# Results for crystals that contain potassium: entropy at 298 K, shear modulus and longitudinal speed of sound

The 11 crystals that contain potassium in the table below were calculated with PBEsol in VASP 6.6.1, and for each we give the entropy at 298 K, shear modulus and longitudinal speed of sound.

| crystal | entropy at 298 K (J/(K·mol of atoms)) | shear modulus (GPa) | longitudinal speed of sound (km/s) |
|---|---|---|---|
| K2Pt (antifluorite) | 50 | 7.8 | 2.51 |
| K4CdAsP (R3m) | 45 | 8.2 | 3.37 |
| KNa3O2 (Pn-3m) | 30 | 14.1 | 5.04 |
| CsK3F4 (Pm-3m) | 40 | 14.9 | 3.96 |
| KLaTe2 (R-3m) | 47 | 15.4 | 3.15 |
| K2Mg2SbP (Imma) | 36 | 16.3 | 4.13 |
| K4HF3 (Pm-3m) | 31 | 16.4 | 4.65 |
| KMgP (P4/nmm) | 31 | 21.6 | 5.36 |
| CsK2La3S6 (C2/m) | 37 | 22.2 | 4.27 |
| KNa3F4 (Pm-3m) | 31 | 25.4 | 5.39 |
| KZnF3 (cubic perovskite) | 30 | 36.6 | 5.68 |

The longitudinal speed of sound ranges from 2.51 km/s for K2Pt to 5.68 km/s for KZnF3. Crystals with a higher entropy at 298 K tend to have a lower longitudinal speed of sound, though not necessarily without exceptions. KNa3F4 and KNa3O2 run against this pattern. KNa3F4 has the higher entropy at 298 K (31 J/(K·mol of atoms) vs. 30 J/(K·mol of atoms)), and still its longitudinal speed of sound, 5.39 km/s, is higher than the 5.04 km/s found for KNa3O2. Averaged over the 4 crystals that contain fluorine, the longitudinal speed of sound is 4.92 km/s. For the remaining crystals it is 3.98 km/s.